Here we look at 7 crystals of space group Amm2. Their band gaps were calculated with PBEsol, using ABINIT 10.8.3, and are collected in the table. These calculations start from structures that had already been relaxed with PBE. Unlike the other columns, the mean atomic mass comes straight from the formula and not from the calculations.

```
crystal	band gap (eV)	mean atomic mass (u)
SrHfO3	3.7	62.82
SrZrO3	3.4	45.37
FeNiB2	0.0	34.04
SrTiO3	2.0	36.70
Al3InSb4	0.6	85.35
SiGe7	0.0	67.06
Sr2ZrTiO6	2.8	41.03
```

Consider SrTiO3 2.0 eV, SrZrO3 3.4 eV, SrHfO3 3.7 eV. Here a single element moves down its group, and the band gap grows at each step. The band gap does not follow the mean atomic mass in any clear way for these crystals. Keep in mind that PBEsol tends to give band gaps smaller than those measured.